# Point defects in crystals that contain gallium compared by maximum shift of a host atom and outward shift of the neighbours

The table below lists the maximum shift of a host atom and outward shift of the neighbours of 16 point defects in crystals that contain gallium, all calculated with SevenNet-l3i5 in SevenNet.

<table>
<tr><th>crystal</th><th>crystal structure</th><th>defect</th><th>max. shift of a host atom (Å)</th><th>mean outward shift of neighbours (Å)</th></tr>
<tr><td>GaAlSb2</td><td>P3m1</td><td>Sb vacancy (site 2 of 6), cell of 35 atoms</td><td>1.21</td><td>-0.66</td></tr>
<tr><td>GaP</td><td>zinc blende</td><td>Ga vacancy, cell of 31 atoms</td><td>0.15</td><td>-0.15</td></tr>
<tr><td>GaIn5P6</td><td>P3m1</td><td>Ga-on-In antisite (site 3 of 5), cell of 36 atoms</td><td>0.14</td><td>-0.13</td></tr>
<tr><td>ScAl2Ga3N6</td><td>P3m1</td><td>N vacancy (site 6 of 6), cell of 35 atoms</td><td>0.30</td><td>-0.07</td></tr>
<tr><td>ScGa2InO6</td><td>R3</td><td>Ga-on-Sc antisite, cell of 40 atoms</td><td>0.10</td><td>-0.07</td></tr>
<tr><td>Al2Ga3InN6</td><td>Cm</td><td>Al-on-Ga antisite (site 1 of 3), cell of 36 atoms</td><td>0.06</td><td>-0.05</td></tr>
<tr><td>Al2GaInN4</td><td>Cm</td><td>Al-on-Ga antisite, cell of 32 atoms</td><td>0.07</td><td>-0.05</td></tr>
<tr><td>LaGa6Pd</td><td>P4/mmm</td><td>La vacancy, cell of 31 atoms</td><td>0.15</td><td>-0.04</td></tr>
<tr><td>AlGa3P4</td><td>P-4m2</td><td>P-on-Ga antisite (site 2 of 2), cell of 32 atoms</td><td>0.12</td><td>-0.01</td></tr>
<tr><td>Al3Ga4As7</td><td>Cm</td><td>Al-on-As antisite (site 3 of 7), cell of 42 atoms</td><td>0.09</td><td>0.07</td></tr>
<tr><td>InGaZnO4</td><td>R3m</td><td>O vacancy (next to 1 Ga and 3 In), cell of 27 atoms</td><td>0.29</td><td>0.07</td></tr>
<tr><td>GaInCu2O4</td><td>P-3m1</td><td>Cu vacancy, cell of 31 atoms</td><td>0.20</td><td>0.08</td></tr>
<tr><td>MgGaInO4</td><td>R3m</td><td>In-on-Ga antisite, cell of 28 atoms</td><td>0.14</td><td>0.13</td></tr>
<tr><td>GaAl3N4</td><td>Pm-3m</td><td>Al vacancy, cell of 31 atoms</td><td>0.13</td><td>0.13</td></tr>
<tr><td>AlGaInP3</td><td>Cm</td><td>Al-on-P antisite (next to 2 Al, 1 Ga and 1 In), cell of 36 atoms</td><td>0.23</td><td>0.15</td></tr>
<tr><td>AlGaIn2O6</td><td>P-6m2</td><td>In vacancy, cell of 29 atoms</td><td>0.25</td><td>0.24</td></tr>
</table>

The outward shift of the neighbours and the maximum shift of a host atom don't appear to be related in any obvious way here. At the top end for maximum shift of a host atom is the Sb vacancy in GaAlSb2 with 1.21 Å. At the bottom is the Al-on-Ga antisite in Al2Ga3InN6 with 0.06 Å.